Calculated volume per atom and maximum zone-centre phonon frequency without LO shift of 7 crystals that contain aluminium. Method EAM, program LAMMPS 22 Jul 2025.

| crystal | volume per atom (Å³) | max. phonon at Γ, no LO shift (cm⁻¹) |
|---|---|---|
| Al4Ni3 (C2/m) | 13.897 | 374.1 |
| Al7Ag (P-6m2) | 16.958 | 272.6 |
| AlFeNi6 (P4/mmm) | 11.482 | 345.9 |
| Al6Co (C2/m) | 14.953 | 337.2 |
| AlMo2 (fluorite) | 18.617 | 281.1 |
| AlAg (P2_13) | 17.546 | 262.6 |
| AlPd3 (Cu3Au type) | 15.159 | 276.6 |

AlMo2 tops the table in volume per atom with 18.617 Å³, and AlFeNi6 comes last with 11.482 Å³. Maximum zone-centre phonon frequency without LO shift tends to fall as volume per atom rises in this table. An exception is AlMo2: its volume per atom is larger than that of Al7Ag (18.617 Å³ against 16.958 Å³), yet its maximum zone-centre phonon frequency without LO shift is higher (281.1 cm⁻¹ against 272.6 cm⁻¹).